Table: mean nearest-neighbour distance and surface energy of films that contain silicon

Below are 10 films that contain silicon. For each one, the table gives mean nearest-neighbour distance and surface energy. The values come from SevenNet-l3i5 calculations in SevenNet.

```
crystal          crystal structure    film  mean nearest-neighbour distance (Å)  surface energy (J/m²)
SrAl2Si2(10-11)              P-3m1   9.7 Å                               2.6291                    0.6
BaPtSi3(100)                  I4mm   8.8 Å                               2.6204                    0.6
La2NiSi3(11-20)              P-6m2   8.1 Å                               2.5652                    0.9
Ir2SiGe(100)                  P2_1   4.8 Å                               2.3995                    1.0
SnSiO4(010)                   Cmmm  12.9 Å                               1.8615                    1.1
ThCoSi3(100)                  I4mm   6.2 Å                               2.4224                    1.2
NiPtSiGe(010)               P2_1/m   7.1 Å                               2.3393                    1.2
ZrNiSi2(100)                Pmn2_1   3.9 Å                               2.4294                    1.5
Zr2SiGe(010)                P2_1/m   3.9 Å                               2.6381                    1.7
HfTiSi2(010)                P2_1/m   5.5 Å                               2.5470                    1.9
```

Surface energy does not tell us much about mean nearest-neighbour distance here. There is no clear pattern.